Elastic constant C33 and lattice parameter a for a set of crystals of space group P4_2/mnm

Calculations with VASP at the r2SCAN level furnish the elastic constant C33 and lattice parameter a of the 8 crystals of space group P4_2/mnm collected in the following table.

```
crystal  C33 (GPa)  a (Å)
SnO2         451.9  4.766
CdO          164.3  6.118
HfO2         507.5  4.814
GeO2         613.6  4.414
BeO          482.4  4.612
MgSb2O6      419.5  4.664
MgO          223.9  5.490
MgBi2O6      291.5  4.846
```

The elastic constant C33 and the lattice parameter a broadly move in opposite directions: where the one is higher, the other is usually smaller. The tendency does not hold for HfO2 and MgSb2O6. Although the elastic constant C33 of HfO2 is higher (507.5 GPa as against 419.5 GPa), its lattice parameter a of 4.814 Å is larger than the 4.664 Å of MgSb2O6. The elastic constant C33 is highest for GeO2, with 613.6 GPa, and lowest for CdO, with 164.3 GPa.